**Calculated maximum shift of a host atom, defect formation energy and outward shift of the neighbours of sulfur vacancies**

This table gives maximum shift of a host atom, defect formation energy and outward shift of the neighbours for 17 sulfur vacancies. None of these values are measured. They come from PET-OMat-S calculations carried out in UPET.

<table>
<tr><th>crystal</th><th>crystal structure</th><th>defect</th><th>max. shift of a host atom (Å)</th><th>defect formation energy (eV)</th><th>mean outward shift of neighbours (Å)</th></tr>
<tr><td>Hf3Te2Se2S2</td><td>–</td><td>S vacancy, sheet, cell of 26 atoms</td><td>0.38</td><td>3.25</td><td>0.4</td></tr>
<tr><td>TaNbPdS6</td><td>–</td><td>S vacancy (site 5 of 6), sheet, cell of 26 atoms</td><td>0.32</td><td>1.34</td><td>0.2</td></tr>
<tr><td>CuInS2</td><td>P6_3/mmc</td><td>S vacancy, cell of 31 atoms</td><td>1.22</td><td>2.35</td><td>−0.1</td></tr>
<tr><td>Zn5CdSeS5</td><td>P3m1</td><td>S vacancy (site 1 of 5), cell of 35 atoms</td><td>0.72</td><td>3.55</td><td>−0.1</td></tr>
<tr><td>Pb2SeS</td><td>R-3m</td><td>S vacancy, cell of 27 atoms</td><td>0.13</td><td>2.10</td><td>0.0</td></tr>
<tr><td>Pb3SeS2</td><td>C2/m</td><td>S vacancy (site 1 of 3), cell of 35 atoms</td><td>0.16</td><td>2.24</td><td>0.0</td></tr>
<tr><td>W2MoS6</td><td>–</td><td>S vacancy (next to 3 W), sheet, cell of 26 atoms</td><td>0.07</td><td>2.99</td><td>0.0</td></tr>
<tr><td>CrCuS2</td><td>R3m</td><td>S vacancy (6-fold site), cell of 27 atoms</td><td>0.59</td><td>2.48</td><td>−0.3</td></tr>
<tr><td>Al2S3</td><td>Cc</td><td>S vacancy (site 1 of 3), cell of 29 atoms</td><td>1.06</td><td>2.68</td><td>0.0</td></tr>
<tr><td>ZnCd2SeS2</td><td>P3m1</td><td>S vacancy (site 3 of 4), cell of 35 atoms</td><td>0.86</td><td>2.61</td><td>0.1</td></tr>
<tr><td>SnSeS</td><td>I4_1md</td><td>S vacancy, cell of 23 atoms</td><td>0.46</td><td>1.21</td><td>0.1</td></tr>
<tr><td>Ti4TeS3</td><td>P-6m2</td><td>S vacancy (site 1 of 2), cell of 31 atoms</td><td>0.08</td><td>4.04</td><td>0.0</td></tr>
<tr><td>Pb4TeSe2S</td><td>C2/m</td><td>S vacancy, cell of 31 atoms</td><td>0.17</td><td>2.04</td><td>0.1</td></tr>
<tr><td>Mg4TeSeS2</td><td>Cmmm</td><td>S vacancy, cell of 31 atoms</td><td>0.40</td><td>3.99</td><td>0.3</td></tr>
<tr><td>TiS</td><td>WC type</td><td>S vacancy, cell of 35 atoms</td><td>0.07</td><td>1.03</td><td>0.0</td></tr>
<tr><td>CdZnS2</td><td>R3m</td><td>S vacancy (next to 1 Cd and 3 Zn), cell of 27 atoms</td><td>1.07</td><td>3.03</td><td>−0.1</td></tr>
<tr><td>Sn2Pb5Se3S4</td><td>Imm2</td><td>S vacancy (site 4 of 4), cell of 27 atoms</td><td>0.24</td><td>2.12</td><td>0.0</td></tr>
</table>

Knowing the outward shift of the neighbours of a crystal in this table tells you little about its maximum shift of a host atom. If we separate out the 3 crystals that contain cadmium, their mean maximum shift of a host atom comes to 0.88 Å, against 0.38 Å for the rest.

The defect energies given here are for neutral defects, with atoms exchanged with the pure elements.